Computed distance to the site's neighbours and substitution energy for point defects in crystals that contain zirconium

For 15 point defects in crystals that contain zirconium, the table gives the distance to the site's neighbours and substitution energy as calculated with r2SCAN+D3(BJ) in VASP.

```
crystal        crystal structure                      defect  mean distance to neighbours (Å)  substitution energy (eV)
ZrHfTeS3                    P3m1  Ta-doped, cell of 24 atoms                            2.503                       2.6
Zr2HfTe2Se2S2                 C2  Ta-doped, cell of 27 atoms                            2.632                       2.3
ZrSnSe4                    P-3m1  Bi-doped, cell of 24 atoms                            2.827                       1.1
ZrHf2SeS5                   P3m1  Sb-doped, cell of 36 atoms                            2.932                       2.8
ZrSnSeS3                    P3m1  Br-doped, cell of 24 atoms                            2.795                      -0.4
ZrPtSe2S2                   P3m1  As-doped, cell of 24 atoms                            2.668                       2.5
ZrSnTe4                    P-3m1  Al-doped, cell of 24 atoms                            2.801                      -0.5
ZrTiSe2S2                     Pm  Cl-doped, cell of 24 atoms                            2.665                      -0.5
ZrSnSe2S2                   P2/m  Bi-doped, cell of 24 atoms                            3.067                       1.6
ZrTe2                  CdI2 type  Bi-doped, cell of 27 atoms                            2.991                       1.7
ZrHf2Te2Se4                 P3m1   I-doped, cell of 36 atoms                            2.970                       0.7
ZrCl4                       P2/c  Br-doped, cell of 30 atoms                            2.468                       0.4
ZrSe2                  CdI2 type  Lu-doped, cell of 27 atoms                            2.763                       0.0
ZrSnS4                      P3m1  In-doped, cell of 24 atoms                            2.611                       0.7
ZrHfTeSe3                     Pm  In-doped, cell of 24 atoms                            2.796                       3.5
```

The distance to the site's neighbours does not follow the substitution energy in any clear way here. The distance to the site's neighbours ranges from 2.468 Å for Br-doped ZrCl4 to 3.067 Å for Bi-doped ZrSnSe2S2.